For each of 6 crystals that contain copper, the band gap, density, volume per atom and bulk modulus were calculated with r2SCAN+D3(BJ), using the unnamed code, and are entered in the table.

| crystal | structure | band gap (eV) | density (g/cm³) | volume per atom (Å³) | bulk modulus (GPa) |
|---|---|---|---|---|---|
| CuH12C4N20F2 | P4nc | 1.63 | 2.106 | 8.9 | 28.7 |
| ScInCu2O4 | P-3m1 | 1.09 | 5.583 | 13.0 | 148.5 |
| AlInCu2O4 | P-3m1 | 1.06 | 5.946 | 11.6 | 161.2 |
| Cu3Sn | Pmmn | 0.00 | 9.375 | 13.7 | 135.0 |
| Cu3Sn | P6_3/mmc | 0.00 | 9.364 | 13.7 | 134.6 |
| MgCuBi | half-Heusler | 0.00 | 7.850 | 20.9 | 68.5 |

MgCuBi has the largest volume per atom, at 20.9 Å³. CuH12C4N20F2 has the smallest, at 8.9 Å³. Most crystals with a larger band gap have a smaller volume per atom, but the trend is not strict. Compare ScInCu2O4 with AlInCu2O4: ScInCu2O4 has the larger band gap (1.09 eV against 1.06 eV) but the larger volume per atom (13.0 Å³ against 11.6 Å³). Calculations of this kind say nothing about whether each crystal can actually be made, and some of them are known only on paper.